### Crystals of space group C2/m compared by band gap, effective hole mass and mean nearest-neighbour distance

The rows hold 6 crystals of space group C2/m. Their band gap, effective hole mass and mean nearest-neighbour distance are calculated values, obtained with PBEsol in VASP.

```json
[
  {"crystal": "SiGeSn2O8", "band gap (eV)": 1.4, "hole mass (mₑ)": 1.4, "mean nearest-neighbour distance (Å)": 1.862},
  {"crystal": "Hf2N2O", "band gap (eV)": 1.9, "hole mass (mₑ)": 0.9, "mean nearest-neighbour distance (Å)": 2.110},
  {"crystal": "Si3CO8", "band gap (eV)": 3.1, "hole mass (mₑ)": 1.4, "mean nearest-neighbour distance (Å)": 1.656},
  {"crystal": "Y2Al4GaInN8", "band gap (eV)": 0.8, "hole mass (mₑ)": 0.5, "mean nearest-neighbour distance (Å)": 2.112},
  {"crystal": "K4AgAuBi2", "band gap (eV)": 0.9, "hole mass (mₑ)": 1.2, "mean nearest-neighbour distance (Å)": 3.171},
  {"crystal": "LaYO3", "band gap (eV)": 3.9, "hole mass (mₑ)": 1.9, "mean nearest-neighbour distance (Å)": 2.287}
]
```

LaYO3 has the largest band gap in the table, 3.9 eV. Y2Al4GaInN8 has the smallest band gap, 0.8 eV. Sort the rows by band gap, and the effective hole mass mostly rises along with it. Hf2N2O breaks the tendency. With 1.9 eV, its band gap is larger than the 1.4 eV of SiGeSn2O8. Its effective hole mass of 0.9 mₑ is smaller than the 1.4 mₑ of SiGeSn2O8.